Calculated shear modulus and lattice parameter a of crystals of space group Pmmm that contain silicon

PET-OMAD-S calculations performed in UPET provide the shear modulus and lattice parameter a of the 7 crystals of space group Pmmm that contain silicon collected here. Of the quantities in the table, the mean atomic mass alone is fixed by the formula and is not a calculated result.

```
crystal	shear modulus (GPa)	a (Å)	mean atomic mass (u)
Hf2TaNbSi4	52.1	3.64	93
ZrTiSiGe	36.3	3.77	60
ZrVSi2	58.7	3.65	50
ZrHfTi2Si4	42.7	3.72	60
Ti3VSi4	53.1	3.52	38
Ta2SiGe	60.5	3.51	116
ZrMoSi2	69.4	3.47	61
```

With 69.4 GPa, ZrMoSi2 has the highest shear modulus of all entries, whereas the shear modulus of ZrTiSiGe, 36.3 GPa, is the lowest. Lattice parameter a and shear modulus are negatively correlated in this set: crystals whose lattice parameter a is larger mostly have a lower shear modulus. Compared with Hf2TaNbSi4, ZrVSi2 combines a larger lattice parameter a (3.65 Å versus 3.64 Å) with a higher shear modulus (58.7 GPa versus 52.1 GPa), contrary to the tendency stated above. Averaged over the 3 crystals that contain titanium, the shear modulus is 44.0 GPa. For the remaining crystals the mean is 60.2 GPa.